### Calculated band gap and electron affinity for sheets that contain sulfur

Table of band gap and electron affinity, calculated with HSE06 in VASP, covering 10 sheets that contain sulfur. Structures were relaxed beforehand with PBE+D3(BJ).

| crystal | form | band gap (eV) | electron affinity (eV) |
|---|---|---|---|
| GaInSeS | 2 layers | 2.043 | 4.30 |
| GaS | 3 layers | 2.610 | 3.72 |
| ZrS2 | single layer | 1.917 | 5.04 |
| Cu2WS4 | 3 layers | 2.368 | 4.08 |
| ZnCdP2S6 | 2 layers | 3.251 | 3.56 |
| Hf3TiS8 | 3 layers | 1.402 | 5.32 |
| SnS2 | turned 180°, S over Sn | 2.282 | 5.04 |
| TiS2 | single layer | 0.579 | 5.47 |
| Bi2Se2S | 2 layers | 0.953 | 4.98 |
| HfPtS4 | single layer | 1.589 | 4.92 |

In crystals whose electron affinity is larger, the band gap is mostly smaller. SnS2 goes against this: its electron affinity is larger than that of HfPtS4 (5.04 eV against 4.92 eV), yet its band gap of 2.282 eV is larger than the 1.589 eV of HfPtS4. The largest electron affinity in the table is that of TiS2 (5.47 eV), the smallest that of ZnCdP2S6 (3.56 eV). Matching electron affinity does not mean matching band gap here. SnS2 (5.04 eV) has a band gap of 2.282 eV, Bi2Se2S (4.98 eV) one of 0.953 eV.